## Computed mean nearest-neighbour distance and formation energy of crystals that contain phosphorus

This table records the calculated mean nearest-neighbour distance and formation energy for 14 crystals that contain phosphorus. All calculations were done with PBE in SIESTA.

\begin{tabular}{lrr}
\hline
crystal & mean nearest-neighbour distance (Å) & formation energy (eV/atom) \\
\hline
Hg6As3P (R-3m) & 2.726 & 0.23 \\
AlSb2AsP2 (I-4m2) & 2.567 & 0.07 \\
GaIn4As3P2 (R3m) & 2.592 & -0.24 \\
Al3Sb2P (I-4m2) & 2.570 & -0.28 \\
Ga4As3P (P-43m) & 2.453 & -0.37 \\
BP (wurtzite) & 1.979 & -0.42 \\
LiFe6P4 (P-6m2) & 2.293 & -0.49 \\
LiCo6P4 (P-6m2) & 2.269 & -0.61 \\
TaNbWP3 (Amm2) & 2.504 & -0.81 \\
Li3PSe2S2 (P-42m) & 2.292 & -0.90 \\
Hg3PClO4 (P2\_13) & 1.954 & -1.30 \\
Zn2PHO5 (P-1) & 1.540 & -1.78 \\
TaPO5 (C2/c) & 1.666 & -2.51 \\
BaLi2MgP2O8 (P-3) & 1.764 & -2.58 \\
\hline
\end{tabular}

The mean nearest-neighbour distance and the formation energy mostly rose together: crystals with a larger mean nearest-neighbour distance generally showed a higher formation energy. Against this tendency, TaNbWP3 had a larger mean nearest-neighbour distance than BP (2.504 Å against 1.979 Å) but a formation energy that was lower (-0.81 eV/atom against -0.42 eV/atom).